How elemental crystals compare: volume per atom and density

Here are 11 elemental crystals with their volume per atom and density. None of these numbers were measured. They come from r2SCAN calculations run in VASP.

```
crystal  structure  volume per atom (Å³)  density (g/cm³)
Rb          P6/mmm                  91.4             1.55
Ba          P3_121                  60.8             3.75
Na            R-3m                  37.5             1.02
Pb             bcc                  31.0            11.09
In            Fmmm                  27.6             6.91
In            R-3m                  26.4             7.22
Pd         diamond                  23.6             7.48
Cd             fcc                  21.9             8.54
Ta           Pm-3m                  20.5            14.63
Ti            Fmmm                  18.6             4.28
Pd        P6_3/mmc                  15.0            11.79
```

Crystals with a higher density mostly have a smaller volume per atom. The rule is not strict, though. The tendency does not hold for Pb and Ti. With 11.09 g/cm³ against 4.28 g/cm³, Pb has the higher density, but with 31.0 Å³ against 18.6 Å³, its volume per atom is larger. Pb has the larger volume per atom, but it is still denser than Ti. Density is the mean atomic mass over the volume per atom. The mean atomic mass of Pb is 207.20 u, and that of Ti is 47.87 u. The heavier atoms decide the matter. The volume per atom ranges from 15.0 Å³ for Pd (P6_3/mmc) up to 91.4 Å³ for Rb.